**Crystals of two elements: maximum zone-centre phonon frequency without LO shift, minimum optical phonon frequency and density**

This table covers 6 crystals of two elements. Their maximum zone-centre phonon frequency without LO shift, minimum optical phonon frequency and density were calculated with PET-OMat-S using UPET.

| crystal | structure | max. phonon at Γ, no LO shift (cm⁻¹) | min. optical phonon at Γ (cm⁻¹) | density (g/cm³) |
|---|---|---|---|---|
| GdIr3 | R-3m | 226.0 | 21 | 16.9 |
| Mo3Si | Pm-3n | 325.2 | 132 | 8.9 |
| Ga3Rh | Cu3Au type | 183.1 | 28 | 8.4 |
| Ge5Pb | C2/m | 263.1 | 13 | 5.9 |
| Si3Sn | P-3m1 | 459.1 | 48 | 3.5 |
| ScAl3 | Cu3Au type | 329.5 | 227 | 3.0 |

Between ScAl3, at 3.0 g/cm³, and GdIr3, at 16.9 g/cm³, lie all other densities of the table. Crystals with a higher maximum zone-centre phonon frequency without LO shift tend to have a lower density. Compared with Ga3Rh, GdIr3 has a higher maximum zone-centre phonon frequency without LO shift, 226.0 cm⁻¹ against 183.1 cm⁻¹. Even so, its density of 16.9 g/cm³ is higher than that of Ga3Rh, 8.4 g/cm³.